For 11 crystals that contain tantalum, MACE-MPA-0 calculations in MACE yield the maximum zone-centre phonon frequency without LO shift and elastic constant C44 shown in the table.

| crystal | structure | max. phonon at Γ, no LO shift (cm⁻¹) | C44 (GPa) |
|---|---|---|---|
| Ta4SnPbC4 | P3m1 | 562.51 | 18.32 |
| TaVBe2B2 | P-6m2 | 859.93 | 284.44 |
| LuTaPb2O6 | R3 | 707.88 | 38.06 |
| YHf2TaO8 | I-4 | 781.45 | 19.52 |
| Ta2NbCo9 | R3m | 267.13 | 86.24 |
| Li2ScTaIr4 | R-3m | 448.10 | 70.34 |
| Ta2Nb2C3 | R3m | 680.25 | 31.65 |
| Ta5Nb3C8 | R-3m | 678.74 | 232.01 |
| Ta2MoN3 | P3 | 487.50 | 77.95 |
| MgTaO3 | cubic perovskite | 605.42 | 18.34 |
| KTaO3 | cubic perovskite | 486.92 | 92.10 |

The maximum zone-centre phonon frequency without LO shift gives no useful indication of the elastic constant C44 here.